**Calculated band gaps of crystals of space group Fm-3m that contain fluorine**

For 10 crystals of space group Fm-3m that contain fluorine, I calculated the band gaps with PBE, using FLEUR. The values are collected below. Before these calculations, the structures were relaxed with a different method, PBEsol. The mean atomic mass requires no calculation beyond the formula itself.

| crystal | band gap (eV) | mean atomic mass (u) |
|---|---|---|
| Rb2KScF6 | 6.7 | 36.90 |
| Cs2CdPbF6 | 3.7 | 69.94 |
| Na2ScAgF6 | 1.9 | 31.28 |
| Na2LiScF6 | 6.2 | 21.19 |
| K2TlAgF6 | 0.2 | 50.44 |
| Rb2LiMoF6 | 2.0 | 38.78 |
| Rb2KCrF6 | 2.6 | 37.60 |
| KNa2ScF6 | 5.2 | 24.40 |
| Na2ScCuF6 | 0.0 | 26.85 |
| Cs3AlF6 | 6.7 | 53.97 |

The mean atomic mass does not follow the band gap in any recognisable pattern here.

Some of the crystals considered exist only on paper, and calculations of this type do not indicate which of them can be made.